### Calculated values of density and mean nearest-neighbour distance across crystals of three elements

For 14 crystals of three elements, we report the density and mean nearest-neighbour distance as obtained from calculations with PET-MAD-S 1.6, run in UPET 0.3.1. Unlike the other columns, the mean atomic mass is not calculated in these runs. It is derived from the formula alone.

```
crystal	structure	density (g/cm³)	mean nearest-neighbour distance (Å)	mean atomic mass (u)
Ta3Nb2C5	R-3m	11.69	2.23	78.87
LaIr2Si2	P4/nmm	10.91	2.60	115.90
LiAuSb	half-Heusler	8.36	2.76	108.56
SnPb2Se3	P-3m1	7.36	3.06	128.34
SnPbTe2	R-3m	7.12	3.22	145.28
GeSn4C3	R3m	6.51	2.24	72.94
Al3CoNi2	P4/mmm	6.15	2.46	42.88
Ti2AlRu	P3m1	5.84	2.61	55.95
TiGeO4	Pnc2	5.28	1.86	30.75
Al3GaO6	R32	4.65	1.87	24.67
Sc5Al2N7	R-3m	4.30	2.17	26.91
Sc5Al3N8	R-3m	4.28	2.14	26.11
B2SbP3	P3m1	4.08	2.05	39.38
BaCO3	R-3c	3.85	1.57	39.47
```

- Among the crystals listed, the largest mean nearest-neighbour distance belongs to SnPbTe2 (3.22 Å) and the smallest mean nearest-neighbour distance to BaCO3 (1.57 Å).
- The mean atomic masses and mean nearest-neighbour distances in the table broadly rise together, so that a crystal with a higher mean atomic mass usually also has a larger mean nearest-neighbour distance.
- An example that runs the other way is BaCO3, whose mean atomic mass of 39.47 u is higher than the 26.11 u of Sc5Al3N8, while its mean nearest-neighbour distance, 1.57 Å, is smaller than the 2.14 Å found for Sc5Al3N8.